This table gives computed elastic constant C12 and Poisson's ratio for 10 crystals that contain platinum. The calculations used PET-OMat-S as implemented in UPET.

```
crystal         structure  C12 (GPa)  Poisson's ratio
PdPtTe4             P-3m1         44           0.2908
CrFePt2            P4/mmm         73           0.1716
CoCu2Pt              P4mm         98           0.3106
ZnPtP2                R3m        101           0.4479
Al6Cu3PtRu2        P4/mmm        120           0.3009
Fe3Pt          Cu3Au type        123           0.3687
Mn2Pd5Pt           P4/mmm        128           0.3390
Al6CoNi4Pt         P4/mmm        142           0.3209
CoPtGe       half-Heusler        153           0.3762
Pd2Pt7              P-31m        198           0.4160
```

A higher Poisson's ratio usually goes with a higher elastic constant C12 in this set. An exception appears for ZnPtP2 and Al6CoNi4Pt. Their Poisson's ratios are 0.4479 and 0.3209, so the Poisson's ratio of ZnPtP2 is higher. Their elastic constants C12 are 101 GPa and 142 GPa, so the elastic constant C12 of ZnPtP2 is lower. The elastic constant C12 spans from 44 GPa for PdPtTe4 to 198 GPa for Pd2Pt7.